The table below lists the longitudinal speed of sound and formation energy of 8 crystals that contain ruthenium, as calculated with SevenNet-0 in SevenNet 0.13.0. The mean atomic mass is included for reference. It is obtained from the formula, not from the calculations.

| crystal | structure | longitudinal speed of sound (km/s) | formation energy (eV/atom) | mean atomic mass (u) |
|---|---|---|---|---|
| AgRh2Ru | P3m1 | 4.9 | 0.229 | 103.69 |
| TaCo2Ru | P4/mmm | 4.9 | -0.198 | 99.97 |
| BaRuO3 | cubic perovskite | 5.5 | -1.757 | 57.28 |
| Al3Co2CuRu2 | P2/m | 5.6 | -0.391 | 58.06 |
| TaRuO4 | Pmmm | 6.2 | -1.917 | 57.67 |
| Ba2ZrRuO6 | P4/mmm | 6.2 | -2.512 | 56.29 |
| Al2CoRu | P4/mmm | 6.2 | -0.675 | 53.49 |
| Nb3RuO8 | R-3 | 6.9 | -2.053 | 42.32 |

For most entries, a higher longitudinal speed of sound is accompanied by a lower mean atomic mass. Al3Co2CuRu2 and BaRuO3 run against this tendency. Although Al3Co2CuRu2 has the higher longitudinal speed of sound (5.6 km/s, compared with 5.5 km/s for BaRuO3), its mean atomic mass of 58.06 u is higher than the 57.28 u of BaRuO3. Averaged over the 4 crystals that contain oxygen, the longitudinal speed of sound is 6.2 km/s, and averaged over the others, 5.4 km/s.